## Computed values of outward shift of the neighbours and maximum shift of a host atom for point defects in crystals that contain cobalt

Calculations with SevenNet-0 in SevenNet 0.13.0 yield the outward shift of the neighbours and maximum shift of a host atom of 11 point defects in crystals that contain cobalt, which the table collects.

```
crystal     crystal structure                                                      defect  mean outward shift of neighbours (Å)  max. shift of a host atom (Å)
Co3O4                   Fd-3m                                 O vacancy, cell of 27 atoms                                  0.11                           0.25
CoNiSi4                  Pmmn                         Si-on-Ni antisite, cell of 24 atoms                                  0.10                           0.14
NaCoO2                   R-3m                                Na vacancy, cell of 27 atoms                                  0.03                           0.11
AlCo                CsCl type                                Al vacancy, cell of 31 atoms                                  0.02                           0.05
AlFe2Co                P4/mmm                                Fe vacancy, cell of 31 atoms                                 -0.01                           0.12
HfTiCo2Sb2                R3m           Hf-on-Sb antisite (4-fold site), cell of 24 atoms                                 -0.01                           0.07
Co3NiSi4                   R3  Si vacancy (next to 6 Co, 1 Ni and 6 Si), cell of 31 atoms                                 -0.01                           0.12
Co                        fcc                                Co vacancy, cell of 26 atoms                                 -0.02                           0.02
ScInCo6N2              P4/mmm                                 N vacancy, cell of 39 atoms                                 -0.02                           0.19
TiNbCo4                 F-43m                         Co-on-Ti antisite, cell of 24 atoms                                 -0.04                           0.17
ZrCo2             cubic Laves                         Co-on-Zr antisite, cell of 24 atoms                                 -0.05                           0.24
```

With 0.25 Å, the O vacancy in Co3O4 has the largest maximum shift of a host atom of all, while the maximum shift of a host atom of the Co vacancy in Co, 0.02 Å, is the smallest in the table. Knowing the maximum shift of a host atom of a crystal here says little about its outward shift of the neighbours.